Listed here are 8 crystals that contain germanium with their density of states near the Fermi level and Fermi velocity, as calculated with PBEsol in VASP 6.6.1. The structures used here had been relaxed beforehand with PBE, not with the method of the calculations themselves. Of the quantities listed, only the mean atomic mass is not a calculated value, because it is given by the formula.

| crystal | mean atomic mass (u) | DOS within 0.2 eV of the Fermi level (states/eV per atom) | mean Fermi velocity (×10⁵ m/s) |
|---|---|---|---|
| CoNiSiGe (Pmm2) | 54.6 | 0.54 | 3.17 |
| ZrTiGe2 (Amm2) | 71.1 | 0.47 | 3.62 |
| HfTiGe2 (Cmmm) | 92.9 | 0.51 | 3.63 |
| TiGeSnC (Pmm2) | 62.8 | 0.63 | 3.78 |
| Si2GeC (P3m1) | 35.2 | 0.25 | 5.12 |
| GeSiC2 (P4/mmm) | 31.2 | 0.35 | 5.41 |
| GePb2C (R3m) | 124.8 | 0.27 | 5.56 |
| NiSiGe (half-Heusler) | 53.1 | 0.34 | 7.72 |

I find the highest Fermi velocity for NiSiGe and the lowest for CoNiSiGe, at 7.72 ×10⁵ m/s and 3.17 ×10⁵ m/s respectively. A higher density of states near the Fermi level mostly goes with a lower Fermi velocity in this table. TiGeSnC has a higher density of states near the Fermi level than ZrTiGe2 (0.63 states/eV per atom against 0.47 states/eV per atom), yet its Fermi velocity is higher: 3.78 ×10⁵ m/s against 3.62 ×10⁵ m/s. Among the crystals that contain titanium, 3 in all, the Fermi velocity averages 3.68 ×10⁵ m/s. The remaining crystals average 5.40 ×10⁵ m/s.